### Results for crystals that contain palladium: net spin moment per atom and density of states near the Fermi level

This table gives calculated values of the net spin moment per atom and density of states near the Fermi level for 15 crystals that contain palladium. The calculations used PBEsol and were carried out in Quantum ESPRESSO 7.5. The calculations rest on crystal structures obtained beforehand by relaxation with PBE.

```json
[
  {"crystal": "Cr6PdRuN2 (P4/mmm)", "net moment per atom (μB)": 0.40, "DOS within 0.2 eV of the Fermi level (states/eV per atom)": 1.09},
  {"crystal": "Ni2PdPt (R3m)", "net moment per atom (μB)": 0.51, "DOS within 0.2 eV of the Fermi level (states/eV per atom)": 1.59},
  {"crystal": "Ni2Pd (P6_3/mmc)", "net moment per atom (μB)": 0.59, "DOS within 0.2 eV of the Fermi level (states/eV per atom)": 2.02},
  {"crystal": "Ni3Pd (Cmmm)", "net moment per atom (μB)": 0.61, "DOS within 0.2 eV of the Fermi level (states/eV per atom)": 1.71},
  {"crystal": "Ni3Pd (P-6m2)", "net moment per atom (μB)": 0.62, "DOS within 0.2 eV of the Fermi level (states/eV per atom)": 2.10},
  {"crystal": "MnCoCu3Pd3 (Pmm2)", "net moment per atom (μB)": 0.87, "DOS within 0.2 eV of the Fermi level (states/eV per atom)": 1.10},
  {"crystal": "TiCo2Pd (P4mm)", "net moment per atom (μB)": 0.89, "DOS within 0.2 eV of the Fermi level (states/eV per atom)": 1.10},
  {"crystal": "MnCoPd3Pt3 (Pmm2)", "net moment per atom (μB)": 0.96, "DOS within 0.2 eV of the Fermi level (states/eV per atom)": 1.25},
  {"crystal": "MnCoNi3Pd3 (Pmm2)", "net moment per atom (μB)": 1.10, "DOS within 0.2 eV of the Fermi level (states/eV per atom)": 1.13},
  {"crystal": "FeCoPd2 (Cmmm)", "net moment per atom (μB)": 1.43, "DOS within 0.2 eV of the Fermi level (states/eV per atom)": 0.95},
  {"crystal": "MnCoPd2 (Pmmm)", "net moment per atom (μB)": 1.60, "DOS within 0.2 eV of the Fermi level (states/eV per atom)": 0.85},
  {"crystal": "FePd (CsCl type)", "net moment per atom (μB)": 1.72, "DOS within 0.2 eV of the Fermi level (states/eV per atom)": 1.51},
  {"crystal": "MnFe3Ni2Pd2 (P4mm)", "net moment per atom (μB)": 1.79, "DOS within 0.2 eV of the Fermi level (states/eV per atom)": 0.78},
  {"crystal": "MnFe2Pd3 (P4/mmm)", "net moment per atom (μB)": 1.84, "DOS within 0.2 eV of the Fermi level (states/eV per atom)": 0.73},
  {"crystal": "Fe2Pd (Fmmm)", "net moment per atom (μB)": 1.97, "DOS within 0.2 eV of the Fermi level (states/eV per atom)": 0.86}
]
```

The highest density of states near the Fermi level in the table belongs to Ni3Pd (P-6m2), with 2.10 states/eV per atom. The lowest density of states near the Fermi level is that of MnFe2Pd3, with 0.73 states/eV per atom. The density of states near the Fermi level and the net spin moment per atom vary largely in opposite directions: a higher density of states near the Fermi level usually coincides with a smaller net spin moment per atom. One deviation concerns FePd and Cr6PdRuN2. The density of states near the Fermi level is higher for FePd, at 1.51 states/eV per atom against 1.09 states/eV per atom, but the net spin moment per atom of FePd, 1.72 μB, is larger than that of Cr6PdRuN2, 0.40 μB. A further exception is found for Ni3Pd (P-6m2) and Ni2PdPt: Ni3Pd (P-6m2) has the higher density of states near the Fermi level of the two (2.10 states/eV per atom against 1.59 states/eV per atom), yet its net spin moment per atom of 0.62 μB is larger than that of Ni2PdPt (0.51 μB). A comparison of averages gives a mean density of states near the Fermi level of 1.55 states/eV per atom for the 6 crystals that contain nickel, against 1.05 states/eV per atom for all other entries.